### Table of work function and density of states near the Fermi level, films with (111) faces

Calculated values of work function and density of states near the Fermi level for 12 films with (111) faces follow. Method: LDA. Program: Quantum ESPRESSO. All structures had been relaxed with PBE prior to the calculations.

```
crystal,crystal structure,film,work function (eV),DOS within 0.2 eV of the Fermi level (states/eV per atom)
CuAu(111),–,"8 Å, Au at the surface",5.38,0.28
AlCu(111),–,"8 Å, Al at the surface",4.16,0.31
NiSi2(111),fluorite,12.6 Å,4.78,0.32
Au(111),fcc,7.2 Å,5.64,0.33
Cu(111),–,"8 Å, Cu at the surface",5.15,0.34
LiZn(111),Fd-3m,3.6 Å,3.10,0.50
FeNi3(111),Cu3Au type,10.2 Å,5.38,0.90
FePd3(111),Cu3Au type,11.2 Å,5.36,1.00
Ru(111),fcc,6.6 Å,5.41,1.00
Ta(111),–,"10 Å, Ta at the surface",4.12,1.26
Co3Ru2(111),–,"10 Å, Ru at the surface",5.57,1.41
Ti(111),–,"14 Å, Ti at the surface",4.65,1.91
```

Range of the density of states near the Fermi level: from 0.28 states/eV per atom for CuAu(111) to 1.91 states/eV per atom for Ti(111). Across these crystals, the density of states near the Fermi level does not follow the work function in any clear way. Although AlCu(111) and Ta(111) are close in work function (4.16 eV and 4.12 eV), the density of states near the Fermi level of AlCu(111) is 0.31 states/eV per atom and that of Ta(111) is 1.26 states/eV per atom.